# Density, lattice parameter a and formation energy of crystals of space group P2/c that contain silicon

The density, lattice parameter a and formation energy of 6 crystals of space group P2/c that contain silicon follow. They were calculated with SevenNet, using SevenNet-0.

```
crystal,density (g/cm³),a (Å),formation energy (eV/atom)
ZrTiSi4,4.5,4.85,-0.59
HfTiSi4,6.2,6.05,-0.57
ZrHfSi4,6.5,4.90,-0.57
ZrNbSi4,5.2,4.87,-0.55
TiSiGe,5.4,6.09,-0.51
ZrVSi4,4.8,4.79,-0.48
```

TiSiGe has the largest lattice parameter a in the table, 6.09 Å. ZrVSi4 has the smallest lattice parameter a, 4.79 Å. In most cases a higher density goes with a larger lattice parameter a. This is a tendency, not a law. Compare ZrHfSi4 and TiSiGe. The density of ZrHfSi4 is higher: 6.5 g/cm³ against 5.4 g/cm³. But its lattice parameter a is smaller: 4.90 Å against 6.09 Å.